Calculated density of states near the Fermi level, formation energy and mean nearest-neighbour distance for crystals of two elements

For 12 crystals of two elements, the density of states near the Fermi level, formation energy and mean nearest-neighbour distance were calculated with rev-vdW-DF2 using VASP 6.6.1. The values are given below. No calculation is needed for the mean atomic mass, which is fixed by the formula of each crystal.

\begin{tabular}{lrrrr}
\hline
crystal & DOS within 0.2 eV of the Fermi level (states/eV per atom) & formation energy (eV/atom) & mean atomic mass (u) & mean nearest-neighbour distance (Å) \\
\hline
TaN (WC type) & 0.035 & -1.3449 & 97.5 & 2.230 \\
ZrTe3 (P2\_1/m) & 0.343 & -0.7222 & 118.5 & 2.921 \\
Al2Pt (antifluorite) & 0.395 & -0.8945 & 83.0 & 2.565 \\
GeC (rock salt) & 0.439 & 1.1872 & 42.3 & 2.188 \\
AlRh (CsCl type) & 0.274 & -1.0715 & 64.9 & 2.588 \\
FeTe2 (CdI2 type) & 1.161 & -0.0864 & 103.7 & 2.572 \\
WSe3 (ReO3 type) & 0.713 & 0.2906 & 105.2 & 2.463 \\
NiTe2 (CdI2 type) & 0.558 & -0.2397 & 104.6 & 2.591 \\
AsS (NiAs type) & 0.475 & 0.1583 & 53.5 & 2.697 \\
SnTe (Pnma) & 0.027 & -0.2814 & 123.2 & 2.977 \\
NiTe (R-3m) & 0.577 & -0.1550 & 93.1 & 2.478 \\
TaAs (WC type) & 0.145 & -0.5364 & 127.9 & 2.624 \\
\hline
\end{tabular}

On the whole, density of states near the Fermi level increases along with formation energy: where the formation energy is higher, the density of states near the Fermi level is usually higher too. A counterexample is given by GeC and FeTe2. Although GeC has the higher formation energy (1.1872 eV/atom against -0.0864 eV/atom), a lower density of states near the Fermi level is obtained for it (0.439 states/eV per atom against 1.161 states/eV per atom).